For 13 crystals of space group Pna2_1, the volume per atom and density were calculated with MACE-MPA-0 using MACE 0.3.16, and the results are collected below. The column for the mean atomic mass is taken from the formula rather than from the calculations.

```
crystal  volume per atom (Å³)  mean atomic mass (u)  density (g/cm³)
CdP2                     23.6                  58.1            4.081
CdTiO3                   11.5                  41.7            6.022
MgSiAs2                  24.3                  50.6            3.460
LiInS2                   23.6                  46.5            3.276
AlAgO2                   13.3                  41.7            5.218
MnSiN2                   11.1                  27.8            4.155
ZnSiN2                   10.6                  30.4            4.744
LiP5                     19.0                  27.0            2.358
ScAlN2                   12.4                  25.0            3.353
MgSiN2                   10.9                  20.1            3.073
MgSiSb2                  31.1                  74.0            3.950
LiGaS2                   20.7                  35.2            2.825
MgSiP2                   21.2                  28.6            2.241
```

Looking at the volume per atom, ZnSiN2 is at the low end of the table with 10.6 Å³ and MgSiSb2 at the high end with 31.1 Å³. A higher mean atomic mass tends to come with a larger volume per atom in this table.

It does not hold for ZnSiN2 and ScAlN2. Here the crystal with the higher mean atomic mass, ZnSiN2 (30.4 u against 25.0 u), is also the one whose volume per atom is smaller (10.6 Å³ against 12.4 Å³). For the 4 crystals that contain nitrogen, the mean volume per atom is 11.2 Å³, while the other crystals average 20.9 Å³.